# Crystals that contain molybdenum, volume per atom, density of states near the Fermi level and density

Table of volume per atom, density of states near the Fermi level and density for 9 crystals that contain molybdenum. The calculations were done in GPAW 26.7.0 with PBEsol. For the mean atomic mass, the formula is all we need, so it isn't a result of the calculations.

| crystal | volume per atom (Å³) | mean atomic mass (u) | DOS within 0.2 eV of the Fermi level (states/eV per atom) | density (g/cm³) |
|---|---|---|---|---|
| RuMo2N3 (P-6m2) | 9.9 | 55.8 | 0.531 | 9.361 |
| V3Al2MoN2 (P3m1) | 11.8 | 41.3 | 0.708 | 5.833 |
| Mo2SiC (R-3m) | 12.6 | 58.0 | 0.758 | 7.620 |
| Co2NiMo2Si4 (P3m1) | 13.5 | 53.4 | 0.498 | 6.563 |
| Al4Ni2Mo3 (C222) | 14.0 | 57.0 | 0.816 | 6.764 |
| IrMoGe (P4/nmm) | 15.4 | 120.3 | 0.851 | 12.998 |
| ZrMoSi (P-62m) | 16.4 | 71.8 | 1.042 | 7.246 |
| YMo4N5 (P4/mmm) | 17.5 | 54.3 | 0.715 | 5.164 |
| TiMoTe4 (P4/mmm) | 24.9 | 109.0 | 1.143 | 7.258 |

The volume per atom of TiMoTe4 is largest in the table at 24.9 Å³, while that of RuMo2N3 is smallest at 9.9 Å³. On the whole, crystals with a larger volume per atom also have a higher density of states near the Fermi level, though not every pair follows this. Not every pair follows it. For Co2NiMo2Si4 the volume per atom is 13.5 Å³ and for V3Al2MoN2 it is 11.8 Å³, but the density of states near the Fermi level of Co2NiMo2Si4 (0.498 states/eV per atom) is lower than that of V3Al2MoN2 (0.708 states/eV per atom). Likewise for YMo4N5 and Al4Ni2Mo3: with 17.5 Å³ against 14.0 Å³, YMo4N5 has the larger volume per atom, yet YMo4N5 is the one whose density of states near the Fermi level is lower (0.715 states/eV per atom vs. 0.816 states/eV per atom).